# Calculated formation energy, volume per atom and density of crystals that contain sulfur

The table below lists the formation energy, volume per atom and density of 13 crystals that contain sulfur, calculated with PET-OMAD-S in UPET. You can get the mean atomic mass from the formula alone, without any calculation of the crystal.

| crystal | mean atomic mass (u) | formation energy (eV/atom) | volume per atom (Å³) | density (g/cm³) |
|---|---|---|---|---|
| MgHg4S5 (R3m) | 99 | -0.432 | 24.7 | 6.625 |
| Cd3GeS4 (R3m) | 67 | -0.490 | 19.7 | 5.670 |
| Hg4Te2SeS (P3m1) | 146 | -0.137 | 30.7 | 7.889 |
| Na2Mg3P2S (P4/mmm) | 27 | -0.581 | 18.8 | 2.349 |
| MgCd3Te2S2 (P3m1) | 85 | -0.647 | 28.7 | 4.928 |
| Zn5HgSe2S4 (Cm) | 68 | -0.668 | 21.1 | 5.327 |
| Cd8SeS7 (P3m1) | 75 | -0.622 | 25.1 | 4.964 |
| SrHg4S5 (R-3m) | 105 | -0.456 | 21.4 | 8.143 |
| MgHgS2 (P3m1) | 72 | -0.800 | 23.9 | 5.025 |
| Na2PtS2 (Immm) | 61 | -0.871 | 19.7 | 5.148 |
| Pb5Te2Se2S (R3m) | 148 | -0.462 | 29.8 | 8.262 |
| CaYCu3S4 (P-43m) | 50 | -0.851 | 21.5 | 3.838 |
| AgAsSeS (R3m) | 73 | -0.092 | 19.4 | 6.302 |

Where the mean atomic mass is higher, the volume per atom is usually larger too. CaYCu3S4 and AgAsSeS break the rule: AgAsSeS has a higher mean atomic mass (73 u against 50 u) and still a smaller volume per atom (19.4 Å³ against 21.5 Å³). Start with the extremes: the volume per atom is largest for Hg4Te2SeS, at 30.7 Å³, and smallest for Na2Mg3P2S, at 18.8 Å³. The 3 crystals that contain tellurium have a mean volume per atom of 29.7 Å³, the others one of 21.5 Å³.